**Crystals of four elements compared by maximum zone-centre phonon frequency without LO shift, Young's modulus and elastic constant C33**

The table lists the maximum zone-centre phonon frequency without LO shift, Young's modulus and elastic constant C33 of 10 crystals of four elements, all calculated with SevenNet-0 in SevenNet 0.13.0.

```
crystal              max. phonon at Γ, no LO shift (cm⁻¹)  Young's modulus (GPa)  C33 (GPa)
BaSr2Hf3O9 (P4/mmm)                                783.33                    242      324.1
BaSr2Nb3O9 (P4/mmm)                                596.59                    184      307.4
GaInBAs3 (P3m1)                                    457.08                     59      120.0
Mg4Zn4Se3S5 (R3m)                                  339.83                     60      101.8
Mn6GeSnC2 (P4/mmm)                                 691.12                    118      310.6
TiCrCo2Sb2 (R3m)                                   200.89                     94      173.2
YV2InO8 (I-4)                                      774.23                    102      167.9
Zn2Al2CdO6 (R3m)                                   664.15                    106      283.5
Fe2Co3Cu2Pt7 (P4mm)                                243.55                    159      249.9
Cs2LuTa2O8 (P4/mmm)                                851.42                     57       66.0
```

BaSr2Hf3O9 reaches the highest Young's modulus in the table (242 GPa), while Cs2LuTa2O8 has the lowest (57 GPa). Crystals with a higher elastic constant C33 mostly have a higher Young's modulus as well. An exception appears between GaInBAs3 (elastic constant C33 120.0 GPa, Young's modulus 59 GPa) and Mg4Zn4Se3S5 (elastic constant C33 101.8 GPa, Young's modulus 60 GPa). The elastic constant C33 is higher for GaInBAs3, but its Young's modulus is lower.